We calculated the maximum atomic spin moment, gap between filled and empty levels and defect formation energy of 6 point defects in crystals that contain nitrogen with PBE, using Quantum ESPRESSO, and the results are given below.

| crystal | crystal structure | defect | max. spin moment of an atom (μB) | gap between filled and empty levels (eV) | defect formation energy (eV) |
|---|---|---|---|---|---|
| Al5GaN6 | Cm | Al vacancy (site 4 of 5), cell of 35 atoms | 0.453 | 0.3 | 8.99 |
| LiSiNO | Pca2_1 | Li-on-Si antisite, cell of 32 atoms | 0.480 | 0.2 | 8.43 |
| YScInN3 | Pmmm | Sc vacancy, cell of 23 atoms | 0.202 | 0.0 | 8.32 |
| Ga3InN4 | Amm2 | In vacancy, −0.5% biaxial strain in the (010) plane, cell of 31 atoms | 0.512 | 0.1 | 5.29 |
| AlGa3In4N8 | P-4 | N interstitial, cell of 33 atoms | 0.328 | 0.0 | 3.71 |
| Li16Nb2N8O | R-3 | Li vacancy (next to 5 Li and 4 N), cell of 26 atoms | 0.200 | 0.0 | 2.62 |

Crystals with a larger gap between filled and empty levels mostly had a higher defect formation energy as well. This did not hold for the In vacancy in Ga3InN4 and the Sc vacancy in YScInN3. The In vacancy in Ga3InN4 had a larger gap between filled and empty levels (0.1 eV, against 0.0 eV for the Sc vacancy in YScInN3), and yet its defect formation energy was lower: 5.29 eV against 8.32 eV.